We report the density of states near the Fermi level and Fermi velocity of 12 crystals of space group R-3m, calculated at the r2SCAN level with VASP 6.6.1. All structures had previously been relaxed at the PBEsol level. Unlike the other columns, the mean atomic mass comes from the formula alone.

```
crystal  DOS within 0.2 eV of the Fermi level (states/eV per atom)  mean atomic mass (u)  mean Fermi velocity (×10⁵ m/s)
ZrMoN2                                                         0.5                    54                            4.88
TiTaSi2                                                        0.6                    71                            4.44
B2PN                                                           0.2                    17                           10.78
VMoN2                                                          0.8                    44                            3.98
Ni3Au                                                          0.9                    93                            3.46
NbVC2                                                          0.4                    42                            5.13
CoCuS2                                                         0.3                    47                            3.52
HfTiO2                                                         0.6                    65                            4.03
CuIr                                                           1.1                   128                            3.77
Cu3Au                                                          0.3                    97                           11.22
TiNbC2                                                         0.3                    41                            6.58
NbMo3                                                          0.4                    95                            7.91
```

Among all entries, CuIr has the highest density of states near the Fermi level at 1.1 states/eV per atom, while B2PN has the lowest at 0.2 states/eV per atom. The data show a tendency for density of states near the Fermi level to be lower where Fermi velocity is higher. Compared with CoCuS2, ZrMoN2 has a higher Fermi velocity (4.88 ×10⁵ m/s versus 3.52 ×10⁵ m/s) and yet a higher density of states near the Fermi level (0.5 states/eV per atom versus 0.3 states/eV per atom). With a Fermi velocity of 3.46 ×10⁵ m/s, Ni3Au is close to CoCuS2 (3.52 ×10⁵ m/s). Their densities of states near the Fermi level, however, are 0.9 states/eV per atom and 0.3 states/eV per atom.